**Distance to the site's neighbours and change in volume per atom for a set of point defects in crystals that contain antimony**

Listed are 10 point defects in crystals that contain antimony together with their distance to the site's neighbours and change in volume per atom. The values were calculated in UPET 0.3.1 with PET-OMAD-S+D3(BJ).

| crystal | crystal structure | defect | mean distance to neighbours (Å) | change in volume (%) |
|---|---|---|---|---|
| AlGa3Sb2As2 | Pmm2 | 25% Ge | 2.42 | 0.3 |
| Al6InSb7 | R3m | 3.57% Si | 2.44 | -0.7 |
| Al6Sb3As2P | P31m | 5.56% Se | 2.53 | -0.7 |
| Al4Sb2AsP | P-42m | Cd-doped, cell of 32 atoms | 2.64 | 0.9 |
| RuSb2 | Pnnm | Pd-doped, −2.4% biaxial strain in the (001) plane, cell of 24 atoms | 2.64 | 1.1 |
| In7SbAs6 | I-4m2 | 14.3% Sn | 2.71 | 1.0 |
| In2SbP | P-4m2 | Sn-doped, cell of 32 atoms | 2.73 | 0.0 |
| YPtSb | half-Heusler | 12.5% Ge | 2.74 | -0.9 |
| In5Sb2As3 | R3m | 6.67% Pb | 2.76 | 1.2 |
| Bi2Sb2Te5Se | R3m | 25% Pb | 3.13 | -0.4 |

Comparing the distance to the site's neighbours with the change in volume per atom across the table reveals no evident trend. Averaged over the 4 crystals that contain aluminium, the distance to the site's neighbours is 2.51 Å. For the others it is 2.79 Å.